### Computed effective electron mass and effective hole mass of crystals of space group Cm

Listed below are the effective electron mass and effective hole mass of 13 crystals of space group Cm. The values were calculated with VASP at the PBEsol level.

```json
[
  {"crystal": "Mg3ZnO4", "electron mass (mₑ)": 0.309, "hole mass (mₑ)": 2.15},
  {"crystal": "YAlGa4N6", "electron mass (mₑ)": 0.225, "hole mass (mₑ)": 1.46},
  {"crystal": "YAl3P4", "electron mass (mₑ)": 0.563, "hole mass (mₑ)": 1.08},
  {"crystal": "Al2BAsN4", "electron mass (mₑ)": 1.052, "hole mass (mₑ)": 0.98},
  {"crystal": "Al7InN8", "electron mass (mₑ)": 0.299, "hole mass (mₑ)": 0.94},
  {"crystal": "Al3Ga2BN6", "electron mass (mₑ)": 0.319, "hole mass (mₑ)": 0.69},
  {"crystal": "YSc3AlInN6", "electron mass (mₑ)": 0.370, "hole mass (mₑ)": 0.59},
  {"crystal": "Mg3Zn6Cd3Se4S8", "electron mass (mₑ)": 0.148, "hole mass (mₑ)": 0.45},
  {"crystal": "MgZnSe2", "electron mass (mₑ)": 0.140, "hole mass (mₑ)": 0.36},
  {"crystal": "Bi3SbTe3S3", "electron mass (mₑ)": 0.179, "hole mass (mₑ)": 0.31},
  {"crystal": "Zn2TeS", "electron mass (mₑ)": 0.119, "hole mass (mₑ)": 0.25},
  {"crystal": "Zn5HgTe5S", "electron mass (mₑ)": 0.082, "hole mass (mₑ)": 0.17},
  {"crystal": "AlGa2In2As2P3", "electron mass (mₑ)": 0.071, "hole mass (mₑ)": 0.16}
]
```

A larger effective hole mass is generally accompanied by a larger effective electron mass, although the trend is not strict. This tendency is not followed by YAlGa4N6 and YSc3AlInN6. Although the effective hole mass of YAlGa4N6 is larger (1.46 mₑ against 0.59 mₑ), its effective electron mass of 0.225 mₑ is smaller than the 0.370 mₑ of YSc3AlInN6. The effective electron masses range from 0.071 mₑ for AlGa2In2As2P3 to 1.052 mₑ for Al2BAsN4.